Densities across crystals of space group I4/m

For 7 crystals of space group I4/m, the densities below were calculated with SevenNet-0 in SevenNet. Mean atomic masses are taken from the formula and were not calculated.

<table>
<tr><th>crystal</th><th>density (g/cm³)</th><th>mean atomic mass (u)</th></tr>
<tr><td>HfCd2SnO6</td><td>8.0</td><td>61.80</td></tr>
<tr><td>Ta4C5</td><td>11.8</td><td>87.09</td></tr>
<tr><td>Sr2ZrPbO6</td><td>6.4</td><td>56.97</td></tr>
<tr><td>SnS2</td><td>3.6</td><td>60.94</td></tr>
<tr><td>Ni4W</td><td>11.9</td><td>83.72</td></tr>
<tr><td>Sr2HfPbO6</td><td>7.5</td><td>65.69</td></tr>
<tr><td>Sr2TiPbO6</td><td>6.4</td><td>52.63</td></tr>
</table>

Ni4W has the highest density in the table (11.9 g/cm³), and SnS2 has the lowest (3.6 g/cm³). Crystals with a higher mean atomic mass mostly have a higher density. Compare SnS2 and Sr2TiPbO6: the mean atomic mass is 60.94 u against 52.63 u, the density 3.6 g/cm³ against 6.4 g/cm³, so SnS2 combines a higher mean atomic mass with a density that is lower. The volume per atom of SnS2, 28.22 Å³, exceeds that of Sr2TiPbO6, 13.66 Å³, by enough to outweigh the heavier atoms of SnS2. This is why SnS2 is the less dense of the two. HfCd2SnO6 and SnS2 have nearly the same mean atomic mass (61.80 u and 60.94 u) but clearly different density: 8.0 g/cm³ against 3.6 g/cm³.